Crystals of space group Pmmm that contain copper: volume per atom, lattice parameter b and lattice parameter c

The volume per atom, lattice parameter b and lattice parameter c given here for 6 crystals of space group Pmmm that contain copper are computed values. They come from LDA calculations carried out with CP2K 2026.2. Unlike the other columns, the mean atomic mass is not computed. It is fixed by the composition.

| crystal | volume per atom (Å³) | mean atomic mass (u) | b (Å) | c (Å) |
|---|---|---|---|---|
| AlGaCu | 15.48 | 53 | 4.00 | 4.0434 |
| GaCdCu | 17.28 | 82 | 4.09 | 4.5723 |
| ZnGaCu | 15.17 | 66 | 4.13 | 4.1829 |
| ZnCu3O4 | 9.07 | 40 | 4.13 | 5.9184 |
| Mg2ZnCuO4 | 9.24 | 30 | 4.16 | 5.9569 |
| MgZnCu2O4 | 9.12 | 35 | 4.17 | 5.9068 |

The lattice parameter b of MgZnCu2O4 is the largest in this set, at 4.17 Å. At the other end, AlGaCu has a lattice parameter b of 4.00 Å. There is an inverse tendency between lattice parameter b and mean atomic mass. Crystals with a larger lattice parameter b mostly show a lower mean atomic mass.

Compare GaCdCu with AlGaCu. The lattice parameter b is 4.09 Å for GaCdCu and 4.00 Å for AlGaCu. The mean atomic mass, however, is 82 u for GaCdCu and 53 u for AlGaCu, so that of GaCdCu is higher. Splitting the table helps here. The 3 crystals that contain oxygen average 4.15 Å in lattice parameter b, and the rest average 4.07 Å.